**Crystals that contain aluminium: volume per atom, density and formation energy**

For 12 crystals that contain aluminium I calculated the volume per atom, density and formation energy with optB86b-vdW, using VASP, and collected the results below.

```
crystal,volume per atom (Å³),density (g/cm³),formation energy (eV/atom)
Y2Sc5AlN8 (C222),11.90,4.724,-1.89
TiAlCN (P3m1),11.07,3.781,-0.90
AlBN2 (P-6m2),11.11,2.459,-0.57
NbAlFe2 (Heusler),12.79,7.517,-0.43
AlNi5As (P4/mmm),12.04,7.791,-0.38
AlRh7 (Fm-3m),13.70,11.321,-0.26
AlFe2W (I4/mmm),12.37,10.820,-0.26
Ti4AlW2Sn (R-3m),16.33,8.958,-0.23
AlGa3Sb4 (P3m1),29.41,5.105,-0.12
Al3Cu2Sn (Fmm2),16.21,5.577,-0.08
AlGa (Cmmm),17.62,4.558,0.06
AlIn3 (P4/mmm),24.32,6.340,0.08
```

There is a rough trend. A higher formation energy usually comes with a larger volume per atom. AlGa and AlGa3Sb4 go against this. AlGa has the higher formation energy of the two (0.06 eV/atom against -0.12 eV/atom), yet its volume per atom is smaller: 17.62 Å³ against 29.41 Å³.